Crystals that contain nitrogen, computed density of states near the Fermi level, net spin moment per atom and volume per atom

The table lists density of states near the Fermi level, net spin moment per atom and volume per atom for 8 crystals that contain nitrogen, calculated with PBEsol in the unnamed code. Mean atomic mass is not a calculated result. It follows from the formula.

| crystal | structure | DOS within 0.2 eV of the Fermi level (states/eV per atom) | net moment per atom (μB) | volume per atom (Å³) | mean atomic mass (u) |
|---|---|---|---|---|---|
| Mn4N | Pm-3m | 0.95 | 0.31 | 10.0 | 47 |
| VAlN2 | P-4m2 | 0.66 | 0.40 | 10.8 | 26 |
| Ti2Cr2MoN5 | R3m | 0.63 | 0.46 | 9.1 | 37 |
| Cr4C3N | Pm-3m | 0.91 | 0.63 | 8.3 | 32 |
| Hf3CrN4 | C2/m | 0.26 | 0.10 | 10.7 | 80 |
| Fe2Mo2N | P4/mmm | 0.94 | 0.19 | 11.3 | 64 |
| AlFe6PN2 | I-42m | 0.66 | 0.43 | 9.8 | 42 |
| Hf2Ti2CrN5 | Imm2 | 0.40 | 0.23 | 10.1 | 57 |

No clear link between mean atomic mass and density of states near the Fermi level appears in these data.